Crystals of three elements: density, volume per atom and formation energy

Calculations with r2SCAN in the unnamed code gave the density, volume per atom and formation energy of 9 crystals of three elements. The table shows the results. The formula alone gives the mean atomic mass. No calculation is needed for it.

| crystal | structure | density (g/cm³) | volume per atom (Å³) | mean atomic mass (u) | formation energy (eV/atom) |
|---|---|---|---|---|---|
| AlIn3P4 | Amm2 | 4.2 | 24.35 | 62 | -0.452 |
| Zr2WSi2 | P4/mbm | 8.2 | 17.03 | 84 | -0.779 |
| HfTi3Ge2 | I4mm | 7.6 | 16.95 | 78 | -0.672 |
| InCu3O2 | Pmma | 6.0 | 15.44 | 56 | -0.464 |
| Hf3Ni2Si3 | Cmcm | 10.2 | 15.06 | 92 | -0.904 |
| LiInO | P4/mmm | 5.7 | 13.28 | 46 | -1.234 |
| Y3Sc4N7 | C2/m | 5.0 | 12.83 | 39 | -2.043 |
| HfSnH4 | R-3m | 7.2 | 11.62 | 50 | 0.057 |
| ZnCu2O4 | I4_1/a | 6.0 | 10.19 | 37 | -0.858 |

The volume per atom ranges from 10.19 Å³ for ZnCu2O4 to 24.35 Å³ for AlIn3P4. There is a trend between the mean atomic mass and the volume per atom. Crystals with a higher mean atomic mass mostly show a larger volume per atom. Hf3Ni2Si3 and AlIn3P4 break the pattern. The mean atomic mass is 92 u for Hf3Ni2Si3 and 62 u for AlIn3P4. The volume per atom is 15.06 Å³ for Hf3Ni2Si3 and 24.35 Å³ for AlIn3P4, so that of Hf3Ni2Si3 is smaller.